Table of band gaps for crystals that contain carbon

Calculations with HSE06 in VASP 6.6.1 gave the band gaps of 13 crystals that contain carbon, which are collected in the table below. The crystal structures had been relaxed with PBE before these calculations were made. Unlike the other columns, the mean atomic mass was taken from the formula rather than calculated.

| crystal | band gap (eV) | mean atomic mass (u) |
|---|---|---|
| BC2N (Pmm2) | 2.77 | 12.21 |
| CO2 (P6_222) | 8.28 | 14.67 |
| MgCO3 (Pnma) | 6.62 | 16.86 |
| SiC (wurtzite) | 3.23 | 20.05 |
| K2CO3 (C2/c) | 5.49 | 23.03 |
| Si3Ge2C5 (P3m1) | 2.71 | 28.96 |
| InCuC2O6 (R-3) | 2.09 | 29.84 |
| SiGe7Sn2C10 (C2) | 2.20 | 44.70 |
| Ag2CO3 (C2/c) | 2.89 | 45.96 |
| HfTi2CN2 (P3m1) | 0.00 | 52.37 |
| Rb2PdC2 (P-3m1) | 2.39 | 60.28 |
| Zr2HfCN2 (P3m1) | 0.00 | 66.83 |
| Sc3TlC (Pm-3m) | 0.00 | 70.25 |

The mean atomic mass and the band gap generally moved in opposite directions: a higher mean atomic mass mostly went with a smaller band gap. Compared with BC2N, K2CO3 had a higher mean atomic mass, 23.03 u against 12.21 u, and yet a larger band gap, 5.49 eV against 2.77 eV, contrary to the tendency. The 5 crystals that contain oxygen had a mean band gap of 5.07 eV, compared with 1.66 eV for the others.